We compute the formation energy, density and Fermi velocity of 7 crystals that contain chlorine with PBEsol, using the unnamed plane-wave code, and collect the results in the table.

```
crystal        formation energy (eV/atom)  density (g/cm³)  mean Fermi velocity (×10⁵ m/s)
Ta2Cl (C2/m)                        −0.11             12.7                           4.337
Au2BiCl (R3m)                        0.14             10.2                           5.603
Cd2BiCl (R3m)                       −0.18              5.7                           4.273
In2PCl (R-3m)                       −0.33              5.1                           5.744
GeSbCl (P3m1)                       −0.06              4.9                           4.467
Ga2PCl (R-3m)                       −0.32              4.4                           6.761
Al2PCl (R-3m)                       −0.34              2.6                           6.020
```

Where the Fermi velocity is higher, the density is usually lower. One exception involves Ta2Cl and Cd2BiCl. The Fermi velocity of Ta2Cl is higher (4.337 ×10⁵ m/s against 4.273 ×10⁵ m/s), but its density is higher (12.7 g/cm³ against 5.7 g/cm³). Splitting the table, we find a mean Fermi velocity of 6.175 ×10⁵ m/s for the 3 crystals that contain phosphorus and of 4.670 ×10⁵ m/s for all others.